Calculated net spin moment per atom and surface energy for films with (111) faces

This brief collects calculated values of net spin moment per atom and surface energy for 12 films with (111) faces. All calculations were done with PBEsol in Quantum ESPRESSO 7.5.

| crystal | crystal structure | film | net moment per atom (μB) | surface energy (J/m²) |
|---|---|---|---|---|
| K2MoCl6(111) | Fm-3m | 5.6 Å | 0.2 | 0.07 |
| CrAu3(111) | Cu3Au type | 4.7 Å | 1.1 | 1.09 |
| FePd3(111) | Cu3Au type | 4.4 Å | 1.0 | 1.76 |
| Co3Au(111) | Cu3Au type | 4.2 Å | 1.4 | 1.76 |
| Fe3Ge(111) | Cu3Au type | 8.3 Å | 1.7 | 1.82 |
| VPt3(111) | Cu3Au type | 4.5 Å | 0.1 | 1.93 |
| AlCo3(111) | Cu3Au type | 8.1 Å | 1.1 | 2.05 |
| Mn3Ge(111) | Cu3Au type | 8.3 Å | 1.4 | 2.11 |
| Fe3Pt(111) | Cu3Au type | 6.4 Å | 2.2 | 2.26 |
| Co(111) | fcc | 22.1 Å | 1.7 | 2.50 |
| Fe3Ni(111) | Cu3Au type | 10.0 Å | 2.0 | 2.51 |
| Fe(111) | bcc | 8.1 Å | 2.4 | 3.19 |

On the whole, the surface energy and the net spin moment per atom rise together: a higher surface energy mostly goes with a larger net spin moment per atom. For VPt3(111) and CrAu3(111), the relation is reversed. The surface energy of VPt3(111) is higher (1.93 J/m² against 1.09 J/m²), but its net spin moment per atom is smaller (0.1 μB against 1.1 μB). AlCo3(111) and Co3Au(111) likewise depart from the pattern. The surface energy is higher for AlCo3(111) (2.05 J/m²) than for Co3Au(111) (1.76 J/m²), whereas the net spin moment per atom is smaller for AlCo3(111) (1.1 μB) than for Co3Au(111) (1.4 μB).